The table below lists 9 crystals of space group P4/mmm that contain sulfur with their formation energy, bulk modulus, Debye temperature and Poisson's ratio. All values were calculated with r2SCAN in the unnamed plane-wave code. Whether all of these crystals can be made is not something these calculations answer. Some of them exist only on paper so far.

| crystal | formation energy (eV/atom) | bulk modulus (GPa) | elastic Debye temperature (K) | Poisson's ratio |
|---|---|---|---|---|
| Ge2SeS | -0.13 | 64.8 | 378.24 | 0.1871 |
| GaInS2 | -0.49 | 69.4 | 291.68 | 0.3164 |
| LaSc2S4I | -2.07 | 53.9 | 236.81 | 0.3651 |
| LaSc2S4Cl | -2.22 | 59.2 | 272.36 | 0.3650 |
| Sn3PbSeS3 | -0.45 | 57.6 | 258.15 | 0.2687 |
| Sn3PbSe2S2 | -0.45 | 56.2 | 249.29 | 0.2673 |
| Pb2SeS | -0.68 | 54.0 | 214.32 | 0.2654 |
| Sn3PbSe3S | -0.46 | 55.1 | 241.82 | 0.2652 |
| LaSc2S4Br | -2.16 | 57.0 | 253.85 | 0.3656 |

LaSc2S4Br comes out on top in Poisson's ratio, at 0.3656, while Ge2SeS sits at the bottom with 0.1871. On the whole, a higher formation energy goes with a lower Poisson's ratio in this table. Expect some exceptions.

The tendency does not hold for Sn3PbSeS3 and Pb2SeS. The formation energy of Sn3PbSeS3 is -0.45 eV/atom and that of Pb2SeS is -0.68 eV/atom, but the Poisson's ratio of Sn3PbSeS3 (0.2687) is higher than that of Pb2SeS (0.2654). Crystals that contain lanthanum (3 of them) have a mean Poisson's ratio of 0.3652, whereas the other crystals average 0.2617.